A table of lattice parameter b and product of resistivity and mean free path for crystals of space group Immm that contain aluminium

All of the numbers in the following table come from calculations with r2SCAN, run in the unnamed code. They give the lattice parameter b and product of resistivity and mean free path of 7 crystals of space group Immm that contain aluminium.

| crystal | b (Å) | resistivity × mean free path (×10⁻¹⁶ Ω m²) |
|---|---|---|
| AlRu3 | 4.332 | 7.8 |
| AlMo3 | 4.412 | 9.8 |
| Nb3Al | 4.549 | 9.9 |
| Sc2AlSi2 | 5.518 | 14.6 |
| Lu2AlSi2 | 5.624 | 14.9 |
| Hf2AlSi2 | 5.567 | 15.5 |
| Zr2AlSi2 | 5.605 | 16.1 |

The product of resistivity and mean free path and the lattice parameter b generally go up together here: where the product of resistivity and mean free path is larger, the lattice parameter b is usually larger too. The comparison of Hf2AlSi2 with Lu2AlSi2 goes against the trend. Although Hf2AlSi2 has the larger product of resistivity and mean free path of the two, 15.5 ×10⁻¹⁶ Ω m² rather than 14.9 ×10⁻¹⁶ Ω m², its lattice parameter b is smaller: 5.567 Å against 5.624 Å. If we sort the table by lattice parameter b, Lu2AlSi2 comes out on top with 5.624 Å, and AlRu3 sits at the bottom with 4.332 Å.